# Table of calculated volume per atom and formation energy for crystals of space group I4/mmm that contain sulfur

The table below lists the volume per atom and formation energy of 16 crystals of space group I4/mmm that contain sulfur, calculated with PBEsol in VASP 6.6.1.

```
crystal	volume per atom (Å³)	formation energy (eV/atom)
Sn3Te2S	28.73	-0.29
Sn5Te3S2	28.27	-0.31
SnPb4Se2S3	26.42	-0.51
Sn3Se2S	25.54	-0.44
CdSn4S5	23.10	-0.46
ZnSn4S5	23.03	-0.45
HgSn4S5	22.94	-0.38
Cd3PbSe2S2	22.53	-0.49
Ga5Te3S2	22.12	-0.27
CaGe4S5	19.87	-0.64
Zn4PbS5	18.07	-0.43
Ba2Co2S2OF2	16.83	-1.93
Mn4CdP4S	16.80	0.01
MgCu2S2	15.21	-0.44
FeCo8Se6S2	14.73	-0.39
P2SO2	11.36	-0.41
```

The formation energy and the volume per atom do not appear to be related in any systematic way here. The largest volume per atom in the table belongs to Sn3Te2S (28.73 Å³), the smallest to P2SO2 (11.36 Å³).